Calculations with r2SCAN in VASP 6.6.1 give the band gap and net spin moment per atom for the 14 crystals of space group P4_2/mnm in the table below. The mean atomic mass column is read off the formula of each crystal and was not calculated.

| crystal | mean atomic mass (u) | band gap (eV) | net moment per atom (μB) |
|---|---|---|---|
| MnF2 | 30.98 | 3.07 | 0.000 |
| NiF2 | 32.23 | 2.99 | 0.000 |
| Ta2NiO6 | 57.40 | 2.35 | 0.222 |
| Ta2CoO6 | 57.43 | 1.58 | 0.333 |
| FeF2 | 31.28 | 1.22 | 0.000 |
| Ta2FeO6 | 57.08 | 0.69 | 0.445 |
| Fe2TeO6 | 37.25 | 0.46 | 1.111 |
| Ta2CuO6 | 57.94 | 0.29 | 0.111 |
| V2WO6 | 42.41 | 0.00 | 0.444 |
| Fe2TeS6 | 47.96 | 0.00 | 0.668 |
| Fe2TeSe6 | 79.24 | 0.00 | 0.700 |
| CrO2 | 28.00 | 0.00 | 0.667 |
| VO2 | 27.65 | 0.00 | 0.333 |
| Tl3Fe | 167.25 | 0.00 | 0.657 |

Consider the series Fe2TeO6 1.111 μB, Fe2TeS6 0.668 μB, Fe2TeSe6 0.700 μB. One element moves down its group, yet the net spin moment per atom does not change in a single direction. In most of the table, the band gap falls as the net spin moment per atom rises, so that a larger net spin moment per atom tends to come with a smaller band gap. Fe2TeO6 and V2WO6 go against this. Although Fe2TeO6 has the larger net spin moment per atom of the two (1.111 μB and 0.444 μB), its band gap of 0.46 eV is larger than the 0.00 eV of V2WO6. Ta2CoO6 and Ta2CuO6 also go against the tendency. Although Ta2CoO6 has the larger net spin moment per atom (0.333 μB compared with 0.111 μB), its band gap (1.58 eV) is larger than that of Ta2CuO6 (0.29 eV). Averaged over the 3 crystals that contain tellurium, the net spin moment per atom is 0.826 μB, compared with 0.292 μB for the remaining crystals.